### Calculated maximum atomic spin moments for crystals of four elements

Below are maximum atomic spin moments for 11 crystals of four elements. The values come from PBEsol calculations run in the unnamed plane-wave code. Mean atomic mass is a property of the formula, not a result of these runs.

```
crystal       structure  mean atomic mass (u)  max. spin moment of an atom (μB)
Mg4ZnNi3O8        P-6m2                  29.2                             0.606
HfTi2MoO8          Cmmm                  41.5                             0.814
Hf2TiVO8            P-1                  48.6                             0.742
HfV2WO8            Cmm2                  49.4                             1.311
Ti2MnSe2S2         C2/m                  53.2                             3.260
AlFeAu2O4          R-3m                  67.6                             0.903
MnFe2Ni6Pd3        Pmm2                  69.8                             3.414
Fe4CoNi2Pt       P4/mmm                  74.3                             2.612
Cr4InAuTe8        F-43m                 110.0                             2.899
In2Co3Pd3Bi2       Pmm2                 114.4                             1.325
Ta4FeTe4Se4       F-43m                 123.5                             2.907
```

Sorting by maximum atomic spin moment brings out a trend. A larger maximum atomic spin moment generally means a higher mean atomic mass. Ti2MnSe2S2 and In2Co3Pd3Bi2 go against this. Ti2MnSe2S2 has the larger maximum atomic spin moment (3.260 μB against 1.325 μB), yet its mean atomic mass is lower: 53.2 u against 114.4 u.